### Results for phosphorus-doped crystals that contain arsenic: substitution energy and gap between filled and empty levels

The table below lists the substitution energy and gap between filled and empty levels of 13 phosphorus-doped crystals that contain arsenic, which I calculated with PBE in VASP.

| crystal | crystal structure | defect | substitution energy (eV) | gap between filled and empty levels (eV) |
|---|---|---|---|---|
| AlAs | zinc blende | P-doped, cell of 32 atoms | -0.2 | 1.465 |
| RuSbAs | Pmn2_1 | P-doped, −1% biaxial strain in the (010) plane, cell of 24 atoms | -0.2 | 0.060 |
| Al4Ga4Sb5As3 | Cm | P-doped, cell of 32 atoms | -0.7 | 0.000 |
| Ga3AlAs4 | Amm2 | P-doped, cell of 32 atoms | -0.1 | 0.512 |
| Bi2Sb2As2Te7Se2 | – | P-doped, sheet, cell of 30 atoms | 1.4 | 0.000 |
| Al3SbAs2 | P3m1 | P-doped, cell of 24 atoms | -0.1 | 0.586 |
| CaMgAsBr | Pmm2 | P-doped, cell of 32 atoms | -0.1 | 1.038 |
| InAs | zinc blende | P-doped, cell of 32 atoms | 0.1 | 0.000 |
| Cu3AsS4 | Pmn2_1 | P-doped, cell of 32 atoms | -0.6 | 0.019 |
| Cd3As2 | P4_2/nmc | P-doped, cell of 40 atoms | 0.1 | 0.000 |
| In4AsN3 | P-43m | P-doped, cell of 32 atoms | -0.8 | 0.000 |
| Al2Ga2BiAs3 | Pm | P-doped, cell of 32 atoms | 0.0 | 0.000 |
| Al5GaAs6 | Pmm2 | P-doped, cell of 24 atoms | -0.2 | 1.457 |

Of the crystals in the table, P-doped Bi2Sb2As2Te7Se2 has the highest substitution energy (1.4 eV) and P-doped In4AsN3 the lowest (-0.8 eV). I can make out no clear relation between gap between filled and empty levels and substitution energy in this table.

I treat all defects as neutral, with energies referred to atoms exchanged with the pure elements.